For 10 films with (11-20) faces, the ionisation energy, band gap and electron affinity were calculated with r2SCAN in VASP. The results are listed in the table below. The structures used here come from an earlier relaxation with PBE.

```
crystal             crystal structure              film  ionisation energy (eV)  band gap (eV)  electron affinity (eV)
AlAs(11-20)                  wurtzite             6.1 Å                    5.70           1.29                     4.4
In2AsP(11-20)                     R3m             4.3 Å                    5.49           2.00                     3.5
Sr2H3I(11-20)                   P-3m1            10.6 Å                    3.79           2.84                     1.0
Cs2O(11-20)                      R-3m            10.6 Å                    2.01           0.79                     1.2
Al3GaAs3P(11-20)                  R3m            10.0 Å                    5.60           1.17                     4.4
Zn4CdSe5(11-20)                   R3m             8.2 Å                    6.03           2.13                     3.9
SiGe(11-20)                  wurtzite  11.9 Å, H-capped                    4.67           1.43                     3.2
AlIn4As4P(11-20)                  R3m             8.6 Å                    5.33           1.35                     4.0
Si3Sn(11-20)                     P3m1   8.1 Å, H-capped                    4.92           1.77                     3.2
Al2Ga2InAs5(11-20)                R3m             4.1 Å                    5.62           2.03                     3.6
```

In most of the table, where the ionisation energy is higher, the electron affinity is larger as well. Zn4CdSe5(11-20) and Al3GaAs3P(11-20) run against this tendency. Although the ionisation energy of Zn4CdSe5(11-20) is higher, 6.03 eV as against 5.60 eV, its electron affinity (3.9 eV) is smaller than that of Al3GaAs3P(11-20) (4.4 eV). The mean electron affinity is 4.0 eV for the 5 crystals that contain arsenic and 2.5 eV for all others.